The following table gives calculated values of band gap and effective electron mass for 8 crystals of three elements. The calculations were carried out in GPAW 26.7.0 at the r2SCAN level. No calculation was needed for the mean atomic mass, which is obtained directly from the chemical formula.

| crystal | band gap (eV) | electron mass (mₑ) | mean atomic mass (u) |
|---|---|---|---|
| TaPO5 (C2/c) | 4.14 | 0.880 | 41.70 |
| Si5SnN8 (Pm) | 3.60 | 0.536 | 26.51 |
| AlIn3O6 (R-3) | 2.36 | 0.234 | 46.74 |
| Mg3HgS4 (P3m1) | 1.77 | 0.245 | 50.22 |
| CuBiF4 (R-3m) | 1.05 | 0.884 | 58.09 |
| CuBiO2 (Immm) | 0.88 | 0.378 | 76.13 |
| Zn5PbS6 (P3m1) | 0.70 | 0.922 | 60.54 |
| AlGa5Sb6 (P3m1) | 0.54 | 0.035 | 92.18 |

The calculated band gap reaches its largest value for TaPO5, namely 4.14 eV, and its smallest for AlGa5Sb6, namely 0.54 eV. As a rule, though not without exceptions, the crystals with a higher mean atomic mass are those with a smaller band gap. One pair that departs from this trend is TaPO5 and Si5SnN8. Although the mean atomic mass of TaPO5 is higher (41.70 u compared with 26.51 u), its band gap of 4.14 eV is larger than the 3.60 eV found for Si5SnN8.